**Band gap and density computed for crystals that contain selenium**

The table lists the band gap and density of 15 crystals that contain selenium. All values were calculated with PBE+D3(BJ) in the unnamed plane-wave code.

| crystal | structure | band gap (eV) | density (g/cm³) |
|---|---|---|---|
| ZrSe2 | CdI2 type | 0.00 | 5.68 |
| CdSe | wurtzite | 0.63 | 5.56 |
| CdSe | zinc blende | 0.58 | 5.57 |
| AlSe4 | P4/mmm | 0.00 | 4.99 |
| SnSe | I4/mmm | 0.70 | 6.17 |
| WSe2 | C2 | 1.35 | 8.70 |
| SnAs2Se2 | P-3m1 | 0.00 | 4.98 |
| Ga8Se5S3 | Pm | 1.13 | 4.64 |
| TiSe2 | CdI2 type | 0.00 | 5.55 |
| InSe8 | P-3m1 | 0.00 | 5.84 |
| Na3HSe | Pm-3m | 3.06 | 2.83 |
| GeSe | rock salt | 0.19 | 5.78 |
| SnSe | CsCl type | 0.00 | 6.94 |
| Hg3Se2S | P2 | 0.00 | 9.69 |
| Sn5Se6S4 | P1 | 0.85 | 5.42 |

Knowing the density of a crystal in this table says little about its band gap. A known tendency of PBE+D3(BJ) is to give band gaps below the measured ones.